This section reports mean nearest-neighbour distance and minimum optical phonon frequency of 9 crystals of three elements, computed with PBE+D3 in SIESTA. Mean atomic masses in the table are derived from the formulae, not from the calculations.

| crystal | mean atomic mass (u) | mean nearest-neighbour distance (Å) | min. optical phonon at Γ (cm⁻¹) |
|---|---|---|---|
| MgGeN2 (R3m) | 31 | 1.902 | 134 |
| CsAgF2 (P4/mmm) | 70 | 2.786 | -133 |
| CsRbF2 (P4/mmm) | 64 | 2.938 | 46 |
| Mg2PI (R3m) | 52 | 2.564 | 52 |
| ZnHg2Te3 (Imm2) | 142 | 2.727 | 19 |
| CsNaF2 (P4/mmm) | 48 | 2.800 | -141 |
| Zn3Te2Se (Cmc2_1) | 88 | 2.574 | 31 |
| CaGa2P2 (P6_3/mmc) | 48 | 2.540 | 51 |
| MgHgS2 (P-4m2) | 72 | 2.481 | 56 |

At the upper end of the minimum optical phonon frequency range is MgGeN2 with 134 cm⁻¹. At the lower end is CsNaF2 with -141 cm⁻¹. In general, the minimum optical phonon frequency is lower where the mean nearest-neighbour distance is larger. The relation is a tendency, not a rule.

The tendency does not hold for CsRbF2 compared with CsAgF2. With a larger mean nearest-neighbour distance (2.938 Å, against 2.786 Å for CsAgF2), CsRbF2 has a higher minimum optical phonon frequency, 46 cm⁻¹ against -133 cm⁻¹. A mean minimum optical phonon frequency of -76 cm⁻¹ is found for the 3 crystals that contain fluorine, and one of 57 cm⁻¹ for the rest. In the table below, imaginary phonon frequencies are listed as negative numbers. Any such mode indicates that the structure as given is not stable.